## Computed densities for crystals that contain gallium

The table lists the calculated densities of 8 crystals that contain gallium, obtained with PBE in VASP 6.6.1. Mean atomic masses are obtained from the formulas alone and are not results of the calculations. Volumes from PBE are typically slightly larger than measured ones, which makes the densities slightly too low.

```
crystal     structure  density (g/cm³)  mean atomic mass (u)
Ta2Ga     cubic Laves            12.30                 143.9
GaSb3              P1             5.82                 108.8
Ga2Se        P6_3/mmc             5.46                  72.8
Ga4BAs3         P-43m             5.03                  64.3
AlGa2As3       P6/mmm             4.70                  65.2
Sc2GaN2         P-6m2             4.44                  37.5
Al2GaN3          P31m             4.17                  27.6
GaP2           I4/mmm             3.69                  43.9
```

- Ta2Ga has the highest density in the table (12.30 g/cm³), and GaP2 has the lowest density (3.69 g/cm³).
- In general, the mean atomic mass is higher for crystals whose density is higher.
- Ga4BAs3 runs against this tendency: its density is higher than that of AlGa2As3 (5.03 g/cm³ vs. 4.70 g/cm³), but its mean atomic mass is lower (64.3 u vs. 65.2 u).
- With a volume per atom of 23.06 Å³ against 21.24 Å³ for Ga4BAs3, AlGa2As3 has the lower density even though its atoms are heavier.